Calculated values of density and mean nearest-neighbour distance for crystals that contain oxygen

The density and mean nearest-neighbour distance of 18 crystals that contain oxygen were computed at the PET-MAD-S 1.6+D3(BJ) level with UPET. The table below gives the results. The mean atomic masses were derived from the formulas alone.

```
crystal    structure  density (g/cm³)  mean nearest-neighbour distance (Å)  mean atomic mass (u)
HfTiPb2O6      Fm-3m            9.431                                2.142                    74
Hf8O13           R-3            9.246                                2.066                    78
W3MoO8          Imm2            9.139                                2.027                    65
Hf3TiO8        I-42m            9.116                                1.971                    59
Ba2HfPbO6     P4/mmm            8.339                                2.265                    76
In2O3           C2/m            7.062                                2.082                    56
TiPbSO2       P4/mmm            7.023                                2.225                    64
Na2HgO2       I4/mmm            6.223                                2.103                    56
Zn2CdO3        I-4m2            6.205                                2.005                    49
ZnSnO2        P4/nmm            6.201                                2.049                    54
BaCu2O2     I4_1/amd            6.086                                1.981                    59
KAuO2           Cmcm            5.992                                2.165                    67
SnO           Pmn2_1            5.796                                2.116                    67
In2BrClO2       Pmm2            5.165                                2.287                    63
ScAl2GaO6         R3            4.635                                1.904                    26
NaV2HO6           R3            3.502                                1.686                    22
V2O5             P-1            3.350                                1.662                    26
NaHO          P2_1/m            2.312                                1.409                    13
```

The mean nearest-neighbour distance mostly rose with the mean atomic mass across the table. Against this, Hf8O13 had a higher mean atomic mass than In2BrClO2 (78 u and 63 u), while its mean nearest-neighbour distance was smaller (2.066 Å and 2.287 Å). The largest mean nearest-neighbour distance in the table belonged to In2BrClO2 (2.287 Å), the smallest to NaHO (1.409 Å).